### Table of mean nearest-neighbour distance, elastic constant C44, maximum zone-centre phonon frequency without LO shift and elastic constant C33: crystals that contain arsenic

For 17 crystals that contain arsenic we have calculated the mean nearest-neighbour distance, elastic constant C44, maximum zone-centre phonon frequency without LO shift and elastic constant C33 with PET-OMat-S, and the runs were done in UPET 0.3.1. The results are tabulated below.

| crystal | mean nearest-neighbour distance (Å) | C44 (GPa) | max. phonon at Γ, no LO shift (cm⁻¹) | C33 (GPa) |
|---|---|---|---|---|
| ZnSiAs2 (I-42d) | 2.415 | 58.06 | 382.0 | 104.8 |
| ScVAs2 (R-3m) | 2.591 | 73.92 | 250.1 | 137.8 |
| Fe2Cu2AsP (P4mm) | 2.292 | 37.17 | 394.4 | 217.0 |
| Al3Ga4As7 (R3m) | 2.485 | 34.96 | 365.5 | 129.0 |
| Zr2AsN (P4/mmm) | 2.545 | 58.32 | 350.5 | 349.6 |
| Ga3In4As7 (R3m) | 2.566 | 24.85 | 245.3 | 104.5 |
| Cd2AsCl (R-3m) | 2.844 | 4.29 | 148.0 | 49.0 |
| GaIn6SbAs6 (R3m) | 2.654 | 22.69 | 234.1 | 93.8 |
| Al3In4As4P3 (R3m) | 2.491 | 28.91 | 433.0 | 120.8 |
| Sc2AgAsSe2 (I-4m2) | 2.616 | 7.86 | 265.4 | 49.8 |
| SrNiCuAs2 (I-4m2) | 2.601 | 33.98 | 213.6 | 93.7 |
| AlGa4As5 (R3m) | 2.489 | 34.43 | 357.2 | 126.4 |
| Ga5AsP4 (R3m) | 2.391 | 42.19 | 369.3 | 152.9 |
| Al2GaSbAs2 (P3m1) | 2.518 | 29.20 | 351.8 | 117.7 |
| Al6GaSb2As5 (R3m) | 2.509 | 31.35 | 363.7 | 124.0 |
| Cr2Cu2AsP (P4mm) | 2.379 | 42.90 | 354.5 | 197.5 |
| MgSiAs2 (P3m1) | 2.409 | 20.80 | 403.1 | 102.2 |

Maximum zone-centre phonon frequency without LO shift and mean nearest-neighbour distance broadly run against each other here: a higher maximum zone-centre phonon frequency without LO shift usually comes with a smaller mean nearest-neighbour distance. Al3In4As4P3 goes against this: its maximum zone-centre phonon frequency without LO shift is higher than that of Cr2Cu2AsP (433.0 cm⁻¹ against 354.5 cm⁻¹), yet its mean nearest-neighbour distance is larger (2.491 Å against 2.379 Å). The maximum zone-centre phonon frequency without LO shift is highest for Al3In4As4P3 (433.0 cm⁻¹) and lowest for Cd2AsCl (148.0 cm⁻¹). Of the crystals listed, 4 contain phosphorus. Their mean maximum zone-centre phonon frequency without LO shift is 387.8 cm⁻¹, whilst the others come to 302.3 cm⁻¹.